The workflow computed band gaps for 9 crystals of space group I-4m2. It used LDA as the method and PySCF 2.15.1 as the program. The results are collected in the following table. PBEsol was used for an earlier relaxation of the crystal structures. The column for mean atomic mass does not come from the calculations. It is derived from the formula of each crystal.

| crystal | band gap (eV) | mean atomic mass (u) |
|---|---|---|
| LaGdP2O8 | 5.33 | 40.51 |
| ZrHfSi2O8 | 4.60 | 37.82 |
| LaGdAs2O8 | 3.64 | 47.83 |
| Al2InAsP2 | 1.48 | 50.94 |
| Al2InAs2P | 1.10 | 58.27 |
| Al2InSb2As | 0.38 | 81.20 |
| AlIn4As3P2 | 0.24 | 77.30 |
| AlSb4As3P2 | 0.00 | 80.07 |
| ZrHfSe4 | 0.00 | 97.60 |

The 3 crystals that contain oxygen have a mean band gap of 4.52 eV. The other crystals have a mean band gap of 0.53 eV. In this table, a higher mean atomic mass tends to go with a smaller band gap. The tendency has exceptions. Compare LaGdP2O8 with ZrHfSi2O8. The mean atomic mass is 40.51 u for LaGdP2O8 and 37.82 u for ZrHfSi2O8, so it is higher for LaGdP2O8. The band gap is 5.33 eV for LaGdP2O8 and 4.60 eV for ZrHfSi2O8, which is larger for LaGdP2O8.